# Calculated surface energy and mean nearest-neighbour distance for a set of films with (11-20) faces

The table below collects the surface energy and mean nearest-neighbour distance of 7 films with (11-20) faces, all of which were calculated at the PET-OMAD-S level with UPET.

```
crystal	crystal structure	film	surface energy (J/m²)	mean nearest-neighbour distance (Å)
GaInSbAs(11-20)	P3m1	6.6 Å	0.4	2.55
GeSiC2(11-20)	R3m	6.4 Å	2.0	1.69
TiAl(11-20)	WC type	5.7 Å	1.7	2.66
Nb2CN(11-20)	P-6m2	4.5 Å	2.8	2.09
WN(11-20)	WC type	8.5 Å	1.9	2.11
SnPbSe2(11-20)	R-3m	8.5 Å	0.3	2.79
NbMoN2(11-20)	P-6m2	5.9 Å	1.9	2.05
```

Of the crystals in the table, Nb2CN(11-20) has the highest surface energy, at 2.8 J/m², while SnPbSe2(11-20) has the lowest, at 0.3 J/m². In most of these crystals a higher surface energy is matched by a smaller mean nearest-neighbour distance, although this holds as a tendency rather than a rule. One departure from the trend concerns TiAl(11-20) and GaInSbAs(11-20). Although the surface energy of TiAl(11-20) is higher, at 1.7 J/m² compared with 0.4 J/m², its mean nearest-neighbour distance is larger, 2.66 Å against 2.55 Å. Averaged over the 3 crystals that contain nitrogen, the surface energy is 2.2 J/m², while the other crystals average 1.1 J/m².